The table holds calculated mean nearest-neighbour distance, Debye temperature and formation energy for 16 crystals of space group R-3. All runs used SevenNet-l3i5 in SevenNet.

```
crystal        mean nearest-neighbour distance (Å)  elastic Debye temperature (K)  formation energy (eV/atom)
Ni3PtAs8                                      2.41                          294.8                      -0.332
Li2TaNbS6                                     2.46                          336.0                      -0.936
AlRuBi2O6                                     2.04                          347.0                      -1.477
HfZnIn2O6                                     2.11                          380.5                      -2.015
Lu2CdSiO6                                     1.95                          381.7                      -2.744
ZnIn2SnO6                                     2.11                          398.1                      -1.474
La2LuAlO6                                     2.06                          409.1                      -3.391
GaIn3O6                                       2.08                          420.0                      -1.601
Lu3AlO6                                       2.02                          423.9                      -3.518
Na2Ca6BiSbO12                                 2.18                          424.4                      -2.260
Ca2LaRuO6                                     2.11                          451.2                      -2.368
Li2NbBiO6                                     2.00                          485.5                      -1.815
Li2NbSbO6                                     2.01                          625.9                      -2.061
Li2NbAsO6                                     1.90                          732.4                      -1.953
ScAlO3                                        1.94                          738.5                      -3.215
Al3GaO6                                       1.88                          783.5                      -2.647
```

On the whole, a higher Debye temperature mostly comes with a smaller mean nearest-neighbour distance here. I note an exception in Na2Ca6BiSbO12 and AlRuBi2O6. The Debye temperature is 424.4 K for Na2Ca6BiSbO12 and 347.0 K for AlRuBi2O6, and the mean nearest-neighbour distance is 2.18 Å and 2.04 Å, so the mean nearest-neighbour distance of Na2Ca6BiSbO12 is larger.

For Debye temperature, the range runs from 294.8 K for Ni3PtAs8 up to 783.5 K for Al3GaO6. I see a steady fall of the Debye temperature in the series Li2NbAsO6 732.4 K, Li2NbSbO6 625.9 K, Li2NbBiO6 485.5 K, where one element moves down its group.